This table lists the mean nearest-neighbour distance and formation energy of 15 crystals of space group P2/m, as calculated with r2SCAN+D3(BJ) in VASP. Unlike the other columns, the mean atomic mass comes directly from the formula.

```
crystal    mean atomic mass (u)  mean nearest-neighbour distance (Å)  formation energy (eV/atom)
SiSeS                      46.4                                 2.36                      -0.542
VSbS4                      50.2                                 2.40                      -0.637
TaV2ReS8                   60.5                                 2.37                      -0.938
GeSeS                      61.2                                 2.46                      -0.251
ZrTaS4                     66.7                                 2.48                      -1.525
ZrSnSe2S2                  72.0                                 2.62                      -1.043
Hf3NbS8                    73.7                                 2.51                      -1.701
GaCuBr4                    75.5                                 2.55                      -0.830
SnSeS                      76.6                                 2.62                      -0.504
TaPtS4                     84.0                                 2.42                      -0.755
TiPtTe2S2                  93.7                                 2.51                      -0.758
ZrTaSe4                    98.0                                 2.61                      -1.217
TaSnSe4                   102.6                                 2.62                      -0.643
ZrTiTe4                   108.2                                 2.81                      -0.932
InSbTe3                   123.9                                 2.97                      -0.257
```

The largest mean nearest-neighbour distance in the table belongs to InSbTe3 (2.97 Å), the smallest to SiSeS (2.36 Å). As a rule, a larger mean nearest-neighbour distance goes with a higher mean atomic mass in this table, though not in every case. Against the tendency, ZrSnSe2S2 has a larger mean nearest-neighbour distance than TiPtTe2S2 (2.62 Å against 2.51 Å) and still a mean atomic mass that is lower, 72.0 u against 93.7 u. VSbS4 and TaPtS4 have nearly the same mean nearest-neighbour distance (2.40 Å and 2.42 Å) but clearly different mean atomic mass, 50.2 u against 84.0 u. Mean nearest-neighbour distance rises at each step along SiSeS 2.36 Å, GeSeS 2.46 Å, SnSeS 2.62 Å, where one element moves down its group.